Maximum zone-centre phonon frequency without LO shift, volume per atom and refractive index of crystals that contain tantalum

The table below gives the maximum zone-centre phonon frequency without LO shift, volume per atom and refractive index of 6 crystals that contain tantalum. I calculated all values with PBE in VASP.

\begin{tabular}{lrrrr}
\hline
crystal & structure & max. phonon at Γ, no LO shift (cm⁻¹) & volume per atom (Å³) & long-wavelength refractive index \\
\hline
KTaO3 & Amm2 & 518 & 13.10 & 2.32 \\
Sr2ScTaO6 & Pmm2 & 773 & 13.68 & 2.18 \\
YTaO4 & Cmmm & 782 & 13.53 & 2.20 \\
Cs2TaNbO6 & Pmm2 & 847 & 18.62 & 2.00 \\
Li2TaNbO6 & P4/m & 857 & 11.57 & 2.42 \\
Ta2O5 & Pbam & 991 & 17.94 & 1.98 \\
\hline
\end{tabular}

At 18.62 Å³, the volume per atom of Cs2TaNbO6 is the largest in the set. The smallest volume per atom belongs to Li2TaNbO6, with 11.57 Å³. A higher refractive index usually goes with a smaller volume per atom in this table. The tendency does not hold for Cs2TaNbO6 and Ta2O5. The refractive index is 2.00 for Cs2TaNbO6 and 1.98 for Ta2O5, so it is higher for Cs2TaNbO6, whereas the volume per atom of Cs2TaNbO6 (18.62 Å³) is larger than that of Ta2O5 (17.94 Å³).